Below are the maximum zone-centre phonon frequency without LO shift, transverse speed of sound and effective electron mass of 12 crystals that contain hydrogen. All values were calculated with PBEsol, using the unnamed plane-wave code.

```
crystal,"max. phonon at Γ, no LO shift (cm⁻¹)",transverse speed of sound (km/s),electron mass (mₑ)
SrCaH4 (Pmn2_1),1105.3,3.182,0.89
Sr2CaGa3Ge3H3 (R3),1158.0,2.933,0.26
Li4AsH (I4_1/a),936.8,2.376,0.30
BaCaH4 (Pmn2_1),1042.5,2.353,1.16
Na2H6SeSO10 (P1),3406.3,2.245,0.87
ZnH4SeN2 (P2_1),3312.8,2.019,0.47
RbGaSbH (P3m1),1560.7,1.962,0.06
Li2H6SeSO10 (P1),3473.4,1.922,0.89
Cs2LiGaH4F2 (C2/m),1492.0,1.799,0.59
Ag2H6SeSO10 (P1),3168.1,1.515,0.59
Cu2HIO (Pnma),3483.7,1.493,0.21
Na2HIO (Pnma),3665.2,1.403,0.39
```

A higher transverse speed of sound generally goes with a lower maximum zone-centre phonon frequency without LO shift. Compare Na2H6SeSO10 with Cs2LiGaH4F2: the transverse speed of sound is 2.245 km/s and 1.799 km/s, so Na2H6SeSO10 has the higher transverse speed of sound. The maximum zone-centre phonon frequency without LO shift of Na2H6SeSO10 (3406.3 cm⁻¹) is nevertheless higher than that of Cs2LiGaH4F2 (1492.0 cm⁻¹). Of the crystals in the table, 5 contain oxygen. Their mean maximum zone-centre phonon frequency without LO shift is 3439.3 cm⁻¹, against 1515.4 cm⁻¹ for the remaining ones.